Results for films with (100) faces: ionisation energy and electron affinity

Here the calculated ionisation energy and electron affinity are shown for 6 films with (100) faces. The values come from r2SCAN+rVV10 calculations carried out in VASP 6.6.1. The calculations start from structures that were relaxed earlier with r2SCAN.

```
crystal,crystal structure,film,ionisation energy (eV),electron affinity (eV)
ThSeO(100),P4/nmm,6.0 Å,4.948,2.588
ZrO2(100),P4_2/nmc,5.4 Å,5.005,1.982
Ga2AsN(100),Pmn2_1,7.1 Å,5.500,3.953
NiSi2P3(100),Imm2,7.0 Å,5.517,5.417
AlInAsP(100),Pmn2_1,10.2 Å,5.608,4.208
TiO2(100),rutile,6.9 Å,8.147,5.604
```

The highest ionisation energy in the table belongs to TiO2(100) (8.147 eV), and the lowest to ThSeO(100) (4.948 eV). In this table, a higher ionisation energy mostly goes along with a larger electron affinity. One exception is ZrO2(100) compared with ThSeO(100): its ionisation energy is higher, 5.005 eV against 4.948 eV, but its electron affinity of 1.982 eV is smaller than the 2.588 eV of ThSeO(100).